Calculated values of maximum atomic spin moment, density and mean nearest-neighbour distance for crystals that contain manganese

Calculations with PBE in VASP gave the maximum atomic spin moment, density and mean nearest-neighbour distance of 10 crystals that contain manganese, which are listed in the table.

| crystal | structure | max. spin moment of an atom (μB) | density (g/cm³) | mean nearest-neighbour distance (Å) |
|---|---|---|---|---|
| ScMn2BiO6 | R3 | 4.04 | 6.4 | 2.0119 |
| MnRh2O4 | spinel | 4.27 | 6.6 | 2.0586 |
| Mn2Ni3O5 | R-3m | 4.24 | 6.1 | 2.1143 |
| MnNiAs2 | P-3m1 | 2.56 | 7.3 | 2.4526 |
| MgMn6Al3As3 | P-6m2 | 2.17 | 5.8 | 2.5668 |
| Mn2Al6Cu3Re | C2/m | 2.40 | 6.6 | 2.5764 |
| MnCrSe2 | P-3m1 | 3.88 | 6.0 | 2.6299 |
| Mn2FeTe3 | R32 | 3.61 | 7.2 | 2.7083 |
| MnHgTe2 | R3m | 4.28 | 6.2 | 2.7712 |
| La2MnCoSn2 | P-4m2 | 3.48 | 6.9 | 2.8640 |

Sorting by the mean nearest-neighbour distance did not bring the maximum atomic spin moment into any clear order here.

These calculations did not show whether all of these crystals can be made, and some exist only on paper.